The following table covers 12 crystals that contain caesium. The band gap, density and volume per atom given there were calculated in the unnamed code with PBE+D3(BJ).

| crystal | structure | band gap (eV) | density (g/cm³) | volume per atom (Å³) |
|---|---|---|---|---|
| CsTa2S4 | P-6m2 | 0.0 | 6.97 | 21.2 |
| CsV3Sb5 | P6/mmm | 0.0 | 6.35 | 26.0 |
| Cs2Br | CdI2 type | 0.0 | 2.81 | 68.2 |
| CsSnI3 | cubic perovskite | 0.3 | 4.46 | 47.1 |
| CsSnBr3 | cubic perovskite | 0.4 | 4.15 | 39.3 |
| Cs2O | P-3m1 | 0.9 | 4.56 | 34.2 |
| Cs2AgBiBr6 | Fm-3m | 1.2 | 4.88 | 36.1 |
| Cs2Mo2PbO8 | R-3m | 3.5 | 5.23 | 19.4 |
| CsI | CsCl type | 3.9 | 4.53 | 47.6 |
| CsBr | CsCl type | 4.5 | 4.44 | 39.8 |
| CsCl | rock salt | 5.0 | 3.31 | 42.3 |
| CsCl | CsCl type | 5.3 | 3.99 | 35.0 |

The volume per atom is largest for Cs2Br and smallest for Cs2Mo2PbO8, at 68.2 Å³ and 19.4 Å³. Crystals with a larger volume per atom tend, on the whole, to have a lower density. For CsI and CsCl (CsCl type) the tendency is reversed. The volume per atom is 47.6 Å³ for CsI and 35.0 Å³ for CsCl (CsCl type), while the density is 4.53 g/cm³ and 3.99 g/cm³, so that the density of CsI is higher despite its larger volume per atom. CsI is denser than CsCl (CsCl type) even though it has the larger volume per atom. The reason is that its atoms are heavier on average, 129.91 u against 84.18 u, and density is the mean atomic mass divided by the volume per atom. A further exception concerns CsSnI3 and CsSnBr3: CsSnI3 has the larger volume per atom of the two (47.1 Å³ against 39.3 Å³), yet its density is higher than that of CsSnBr3 (4.46 g/cm³ against 4.15 g/cm³). One might expect CsSnI3 to be less dense than CsSnBr3, since its atoms occupy more room. Its atoms are, however, heavier on average (126.46 u against 98.27 u), and this accounts for its higher density. Down the group, the volume per atom becomes larger at each step, as the series CsCl (CsCl type) 35.0 Å³, CsBr 39.8 Å³, CsI 47.6 Å³ shows. The mean volume per atom is 45.9 Å³ for the 4 crystals that contain bromine, against 34.1 Å³ for the rest.